Point defects in crystals that contain aluminium: gap between filled and empty levels and maximum atomic spin moment

This screening covers 9 point defects in crystals that contain aluminium. For each crystal, the gap between filled and empty levels and maximum atomic spin moment were computed at the r2SCANh level using VASP 6.6.1. The geometries used here come from an earlier relaxation with r2SCAN.

| crystal | crystal structure | defect | gap between filled and empty levels (eV) | max. spin moment of an atom (μB) |
|---|---|---|---|---|
| AlCuSe2 | I-42d | Sn-doped, cell of 32 atoms | 0.000 | 0.00 |
| Al4In2P5N | Cm | P-on-Al antisite (site 3 of 4), cell of 24 atoms | 0.000 | 0.00 |
| Al3GaInP5 | R3m | P vacancy (site 2 of 5), cell of 29 atoms | 0.000 | 0.08 |
| Al3GaP4 | Amm2 | P vacancy (next to 4 Al), cell of 31 atoms | 0.552 | 0.09 |
| AlAgTe2 | I-42d | 10% Sn | 0.683 | 0.12 |
| K2Al2Sb2O7 | P-3m1 | Si-doped, cell of 26 atoms | 2.787 | 0.24 |
| AlInAs2 | R3m | In vacancy, cell of 27 atoms | 0.429 | 0.31 |
| ScAlInN3 | P3m1 | N interstitial, cell of 49 atoms | 1.597 | 0.41 |
| AlAs | zinc blende | Ni-doped, cell of 32 atoms | 0.742 | 1.42 |

Splitting the table helps here. The 3 crystals that contain phosphorus average 0.184 eV in gap between filled and empty levels, and the rest average 1.040 eV. Sorting by gap between filled and empty levels roughly sorts the crystals by maximum atomic spin moment as well. Where the gap between filled and empty levels is larger, the maximum atomic spin moment is usually larger. Compare AlAgTe2 with 10% Sn with the In vacancy in AlInAs2. The gap between filled and empty levels is 0.683 eV for AlAgTe2 with 10% Sn and 0.429 eV for the In vacancy in AlInAs2. The maximum atomic spin moment, however, is 0.12 μB for AlAgTe2 with 10% Sn and 0.31 μB for the In vacancy in AlInAs2, so that of AlAgTe2 with 10% Sn is smaller.